## The density, volume per atom and maximum atomic spin moment of crystals that contain manganese

The table lists the density, volume per atom and maximum atomic spin moment of 12 crystals that contain manganese, calculated with PBE in GPAW 26.7.0. As is usual for PBE, the volumes come out slightly too large and the densities correspondingly slightly too small. These calculations do not show whether every crystal listed can actually be made. Some are known only on paper.

```
crystal             structure  density (g/cm³)  volume per atom (Å³)  max. spin moment of an atom (μB)
MnFePdPt                 Pmmm           11.833                14.464                             3.574
MnFeNi3Pd3               P4mm            9.587                13.123                             3.475
Mn3Ni3Ge2                R-3m            8.520                11.844                             1.857
Mn2FeCo                  P4mm            8.094                11.523                             2.624
Mn2In8NiCu               P422            7.856                20.268                             2.855
MnCrP                  P4/nmm            6.513                11.720                             1.159
MnCdAsI                  P3m1            6.073                25.238                             3.921
Mn2Cd2AsPI2              P3m1            5.847                24.653                             3.942
MnCu2SnS4                 I-4            4.286                20.775                             4.036
VMn2PO7                    Cm            3.774                12.152                             4.237
MnZnS2                   P3m1            3.598                21.282                             4.239
KMnF3        cubic perovskite            3.268                15.349                             4.399
```

Of all entries, the highest density belongs to MnFePdPt (11.833 g/cm³) and the lowest density to KMnF3 (3.268 g/cm³). As the density increases, the maximum atomic spin moment tends to decrease. Take MnFePdPt and MnCrP. The density of MnFePdPt is higher, 11.833 g/cm³ against 6.513 g/cm³, but its maximum atomic spin moment, 3.574 μB, is larger than that of MnCrP, 1.159 μB. Averaged over the 3 crystals that contain iron, the density is 9.838 g/cm³, compared with 5.526 g/cm³ for the remaining entries.